For 9 films that contain phosphorus, the electron affinity, band gap and ionisation energy given here were calculated with PBE+D3, using SIESTA 5.4.2. All structures used here had first been relaxed with PBE.

```
crystal,crystal structure,film,electron affinity (eV),band gap (eV),ionisation energy (eV)
GaP(110),zinc blende,5.8 Å,4.778,0.5,5.27
AlIn4P5(100),Imm2,6.2 Å,4.502,0.8,5.28
Al2AsP(11-20),P3m1,5.9 Å,4.340,1.1,5.45
AlGa4P5(100),I-4,17.4 Å,3.314,1.2,4.51
GaAlP2(010),Pmc2_1,13.4 Å,3.956,1.4,5.36
AlInP2(11-20),R3m,8.1 Å,3.921,1.5,5.44
AlIn4As4P(11-20),R3m,4.3 Å,3.414,1.8,5.23
Al5As4P(11-20),R3m,4.0 Å,3.548,2.1,5.61
Al2GaP3(100),I-4m2,3.9 Å,3.474,2.2,5.72
```

The band gap ranges from 0.5 eV for GaP(110) to 2.2 eV for Al2GaP3(100). In general, the electron affinity tends to be smaller where the band gap is larger, though not in every case. Al5As4P(11-20) goes against this trend. Its band gap is larger than that of AlGa4P5(100), 2.1 eV against 1.2 eV. Yet its electron affinity is larger, 3.548 eV against 3.314 eV.